All the values in the table below come from calculations, not measurements: LDA in SIESTA 5.4.2 was used to work out the density of states near the Fermi level and formation energy of 10 crystals that contain titanium.

| crystal | DOS within 0.2 eV of the Fermi level (states/eV per atom) | formation energy (eV/atom) |
|---|---|---|
| Sr2TiIrO6 (P4/mmm) | 0.359 | -2.939 |
| LiTi3Se6 (P-3m1) | 0.431 | -1.269 |
| Ti2NbSe6 (C2/m) | 0.455 | -1.107 |
| ZrTiTe2Se2 (Pm) | 0.308 | -1.056 |
| Ti4Si3Ge (R3) | 0.705 | -0.584 |
| TiTaSi2 (Cmmm) | 0.537 | -0.462 |
| TiWSi (Cmcm) | 0.748 | -0.174 |
| Ti3In (P4/mmm) | 1.639 | -0.135 |
| TiW4 (C2/m) | 0.584 | -0.091 |
| TiTa (R-3m) | 1.471 | 0.168 |

As a rule, crystals with a higher density of states near the Fermi level also have a higher formation energy, though there are exceptions. Not every pair follows this. The formation energy of LiTi3Se6 (-1.269 eV/atom) is lower than that of ZrTiTe2Se2 (-1.056 eV/atom), even though LiTi3Se6 has a higher density of states near the Fermi level, 0.431 states/eV per atom against 0.308 states/eV per atom. The highest density of states near the Fermi level in this table is that of Ti3In, 1.639 states/eV per atom, while the lowest is that of ZrTiTe2Se2, 0.308 states/eV per atom.